The table lists the maximum zone-centre phonon frequency without LO shift and minimum direct gap of 9 crystals of space group R3m. All values were calculated with r2SCAN+rVV10 in the unnamed plane-wave code.

```
crystal   max. phonon at Γ, no LO shift (cm⁻¹)  minimum direct gap (eV)
TaSbC2                                  739.13                    1.838
MoS2                                    469.29                    1.799
WTeS                                    397.18                    1.630
MoSe2                                   352.41                    1.565
Pb2TeSe                                 163.17                    1.369
WTe2                                    244.33                    1.167
MoTe2                                   289.42                    1.152
AlGaSbAs                                328.10                    0.879
Cd2TeSe                                 177.64                    0.624
```

There is a broad trend in the table. A larger minimum direct gap tends to go with a higher maximum zone-centre phonon frequency without LO shift, though not in every case. Compare Pb2TeSe with AlGaSbAs. With 1.369 eV against 0.879 eV, Pb2TeSe has the larger minimum direct gap. Its maximum zone-centre phonon frequency without LO shift, however, is lower, at 163.17 cm⁻¹ against 328.10 cm⁻¹. Down the group, the minimum direct gap falls at each step: MoS2 1.799 eV, MoSe2 1.565 eV, MoTe2 1.152 eV.